### Crystals of space group F-43m that contain antimony: calculated density and volume per atom

Below are calculated values of the density and volume per atom for 9 crystals of space group F-43m that contain antimony. The method is SevenNet-0, and the program is SevenNet 0.13.0. The mean atomic mass is not a result of the calculations. It follows from the formula. Not every crystal here has been made. Calculations of this kind cannot tell whether it can be. Some are known only on paper.

| crystal | density (g/cm³) | mean atomic mass (u) | volume per atom (Å³) |
|---|---|---|---|
| SrDyMgSbO6 | 5.677 | 49.2 | 14.397 |
| SrDyCdSbO6 | 6.615 | 58.0 | 14.566 |
| BaSrDySbO6 | 6.641 | 60.5 | 15.133 |
| SrDyPbSbO6 | 7.567 | 67.5 | 14.814 |
| LiScRhSb | 6.830 | 69.1 | 16.811 |
| LiYbRhSb | 9.271 | 101.2 | 18.120 |
| LiLuRhSb | 9.465 | 101.6 | 17.833 |
| NaLuRhSb | 8.944 | 105.7 | 19.616 |
| InAu4Sb | 13.293 | 170.7 | 21.329 |

Crystals with a larger volume per atom mostly have a higher mean atomic mass as well. There are exceptions. BaSrDySbO6 does not fit the pattern when set beside SrDyPbSbO6. Its volume per atom is larger (15.133 Å³ against 14.814 Å³). Its mean atomic mass is lower (60.5 u against 67.5 u). The volume per atom averages 14.727 Å³ over the 4 crystals that contain oxygen. Over the rest it averages 18.742 Å³.